### Computed defect formation energy and maximum gap near the Fermi level for a set of sulfur vacancies

The defect formation energy and maximum gap near the Fermi level given below for 17 sulfur vacancies were obtained from r2SCAN calculations performed with GPAW 26.7.0.

| crystal | crystal structure | defect | defect formation energy (eV) | max. gap near the Fermi level (eV) |
|---|---|---|---|---|
| Be3Cd3SeS5 | P3m1 | S vacancy (site 3 of 5), cell of 35 atoms | 4.9 | 0.9 |
| Y2ZnS4 | spinel | S vacancy, cell of 27 atoms | 4.4 | 1.2 |
| LuHS | P4/nmm | S vacancy, cell of 23 atoms | 4.2 | 1.1 |
| Zn6TeSe3S2 | Pm | S vacancy (site 2 of 2), cell of 23 atoms | 4.1 | 1.3 |
| Ga4In2SeS5 | – | S vacancy (site 1 of 5), sheet, cell of 35 atoms | 3.5 | 1.0 |
| Cd2SeS | P3m1 | S vacancy (site 3 of 3), cell of 35 atoms | 3.2 | 1.3 |
| ZnCd3S4 | P-43m | S vacancy, cell of 31 atoms | 2.9 | 2.2 |
| CsGaS2 | C2/c | S vacancy, cell of 31 atoms | 2.7 | 2.7 |
| LiHS | Pmc2_1 | S vacancy (site 1 of 2), cell of 23 atoms | 2.5 | 4.3 |
| MgPb2Se2S | P-3m1 | S vacancy, cell of 23 atoms | 2.5 | 0.8 |
| AlPS4 | I-4 | S vacancy, cell of 29 atoms | 1.9 | 2.7 |
| K2Sb4S7 | C2/c | S vacancy (site 1 of 4), cell of 25 atoms | 1.7 | 1.2 |
| CdS | wurtzite | S vacancy, cell of 35 atoms | 1.6 | 1.9 |
| TiP2S6 | Fdd2 | S vacancy (site 2 of 3), cell of 35 atoms | 1.5 | 1.3 |
| Hg2SeS | P-4m2 | S vacancy, cell of 31 atoms | 1.4 | 0.7 |
| SiS | – | S vacancy, sheet, cell of 47 atoms | 1.3 | 0.5 |
| SrS2 | I4/mcm | S vacancy, cell of 23 atoms | 1.3 | 1.9 |

We find no consistent trend linking the maximum gap near the Fermi level to the defect formation energy among the entries listed. Taking the 6 entries that contain selenium separately, we obtain a mean maximum gap near the Fermi level of 1.0 eV, against 1.9 eV for the rest of the table.

In all cases the defects carry no charge, and the energies assume that atoms are exchanged with the pure elements.